## Crystals of space group Amm2: minimum direct gaps

The table below lists the minimum direct gaps of 10 crystals of space group Amm2, calculated with WC in ABINIT. The crystal structures were relaxed beforehand with PBE. The mean atomic mass is not a product of the calculations. It is fixed by the chemical formula.

<table>
<tr><th>crystal</th><th>mean atomic mass (u)</th><th>minimum direct gap (eV)</th></tr>
<tr><td>CaTiO3</td><td>27.19</td><td>2.93</td></tr>
<tr><td>SrTiO3</td><td>36.70</td><td>2.47</td></tr>
<tr><td>Ba2CaTi3O9</td><td>40.16</td><td>2.64</td></tr>
<tr><td>BaTiO3</td><td>46.64</td><td>2.76</td></tr>
<tr><td>ZrTiSn2O6</td><td>47.25</td><td>1.45</td></tr>
<tr><td>Ba3ZrTi2O9</td><td>49.53</td><td>2.56</td></tr>
<tr><td>Ba3Ti2SnO9</td><td>51.36</td><td>2.46</td></tr>
<tr><td>Ba2CaHf3O9</td><td>66.28</td><td>3.83</td></tr>
<tr><td>PbZrO3</td><td>69.28</td><td>2.81</td></tr>
<tr><td>SnPbO3</td><td>74.78</td><td>1.70</td></tr>
</table>

Of the crystals in the table, Ba2CaHf3O9 has the largest minimum direct gap (3.83 eV) and ZrTiSn2O6 the smallest (1.45 eV). No clear relation between the mean atomic mass and the minimum direct gap is apparent in this table. Although the mean atomic mass is almost identical for BaTiO3 and ZrTiSn2O6, at 46.64 u and 47.25 u, their minimum direct gap differs markedly: 2.76 eV against 1.45 eV.

It should be recorded that these results do not show which of the crystals can actually be prepared. Some are known only from calculation.